The unnamed code was used to calculate the mean nearest-neighbour distance and minimum direct gap of 18 films with (110) faces with HSE06, and the results were entered in the table.

<table>
<tr><th>crystal</th><th>crystal structure</th><th>film</th><th>mean nearest-neighbour distance (Å)</th><th>minimum direct gap (eV)</th></tr>
<tr><td>MgHgTe2(110)</td><td>I-42d</td><td>11.4 Å</td><td>2.7699</td><td>2.1</td></tr>
<tr><td>In2GeTe(110)</td><td>I-42d</td><td>6.8 Å</td><td>2.7097</td><td>1.0</td></tr>
<tr><td>MgZnTe2(110)</td><td>I-42d</td><td>20.0 Å</td><td>2.6763</td><td>2.8</td></tr>
<tr><td>HgZnTe2(110)</td><td>I-42d</td><td>6.7 Å</td><td>2.6531</td><td>1.9</td></tr>
<tr><td>GaAlSb2(110)</td><td>I-42d</td><td>8.7 Å</td><td>2.6499</td><td>1.7</td></tr>
<tr><td>ZnBeTe2(110)</td><td>I-42d</td><td>6.2 Å</td><td>2.4391</td><td>2.5</td></tr>
<tr><td>Ba3ZnN2O(110)</td><td>P4/mmm</td><td>5.7 Å</td><td>2.2323</td><td>1.4</td></tr>
<tr><td>Sr2SnO4(110)</td><td>Cmce</td><td>10.4 Å</td><td>2.1295</td><td>3.9</td></tr>
<tr><td>CuBSe2(110)</td><td>I-42d</td><td>7.4 Å</td><td>2.1029</td><td>2.3</td></tr>
<tr><td>ZrO2(110)</td><td>P2_1/c</td><td>10.9 Å</td><td>2.0359</td><td>5.3</td></tr>
<tr><td>HfO2(110)</td><td>Pca2_1</td><td>7.2 Å</td><td>2.0157</td><td>5.3</td></tr>
<tr><td>SnO2(110)</td><td>Pbcn</td><td>3.7 Å</td><td>1.9563</td><td>3.5</td></tr>
<tr><td>YTaO4(110)</td><td>C2/c</td><td>9.5 Å</td><td>1.9490</td><td>5.2</td></tr>
<tr><td>LaNbO4(110)</td><td>C2/c</td><td>9.8 Å</td><td>1.9354</td><td>5.3</td></tr>
<tr><td>ScTaO4(110)</td><td>P2/c</td><td>11.0 Å</td><td>1.9043</td><td>4.9</td></tr>
<tr><td>TiO2(110)</td><td>Pbcn</td><td>10.5 Å</td><td>1.8387</td><td>4.3</td></tr>
<tr><td>Ca2Ge3O8(110)</td><td>C2/m</td><td>5.1 Å</td><td>1.8335</td><td>4.9</td></tr>
<tr><td>Mg2V2O7(110)</td><td>C2/m</td><td>10.1 Å</td><td>1.7533</td><td>4.6</td></tr>
</table>

Although the mean nearest-neighbour distance of SnO2(110) (1.9563 Å) was close to that of LaNbO4(110) (1.9354 Å), the minimum direct gap differed markedly between them, 3.5 eV against 5.3 eV. Crystals with a larger mean nearest-neighbour distance tended to have a smaller minimum direct gap. Not every crystal followed this tendency. ZrO2(110), with a mean nearest-neighbour distance of 2.0359 Å, had a larger mean nearest-neighbour distance than TiO2(110) (1.8387 Å), yet its minimum direct gap of 5.3 eV was larger than the 4.3 eV of TiO2(110). Another exception was found for HfO2(110) and Mg2V2O7(110). Although HfO2(110) had the larger mean nearest-neighbour distance, at 2.0157 Å compared with 1.7533 Å for Mg2V2O7(110), its minimum direct gap (5.3 eV) was larger than that of Mg2V2O7(110) (4.6 eV). A mean minimum direct gap of 4.4 eV was found for the 11 crystals that contain oxygen, compared with 2.0 eV for the remainder.